This table presents the electron affinity and minimum direct gap of 14 sheets that contain selenium. The values were computed with HSE06 using VASP. Before the calculations, the structures were relaxed with PBE+D3(BJ).

\begin{tabular}{lrrr}
\hline
crystal & form & electron affinity (eV) & minimum direct gap (eV) \\
\hline
WMoSe4 & 2 layers & 3.74 & 1.873 \\
GeAsSe & 3 layers & 3.74 & 2.428 \\
P2Se3 & single layer & 3.32 & 2.926 \\
Ga2SeS & 4 layers & 3.56 & 2.308 \\
SnSe2 & 5 layers & 5.21 & 1.465 \\
Bi2Se3 & parallel, Se over Bi & 4.89 & 1.095 \\
MoSe2 & turned 180°, Se over Se & 3.74 & 2.150 \\
ZrSn3Se8 & 2 layers & 5.65 & 0.929 \\
Hf2SeS3 & 2 layers & 4.94 & 1.570 \\
GeSeS & 2 layers & 5.79 & 1.188 \\
Sb2Se3 & 3 layers & 4.88 & 0.384 \\
Bi4Te5Se & single layer & 4.33 & 1.770 \\
PtSe2 & single layer & 4.21 & 2.259 \\
ZrHfSe4 & 4 layers & 5.04 & 0.909 \\
\hline
\end{tabular}

The minimum direct gap is largest for P2Se3, with 2.926 eV, and smallest for Sb2Se3, with 0.384 eV. A larger electron affinity is usually accompanied by a smaller minimum direct gap in this table. Not every pair follows the trend. SnSe2, whose electron affinity is larger than that of Sb2Se3 (5.21 eV versus 4.88 eV), has a minimum direct gap of 1.465 eV, which is larger than the 0.384 eV found for Sb2Se3.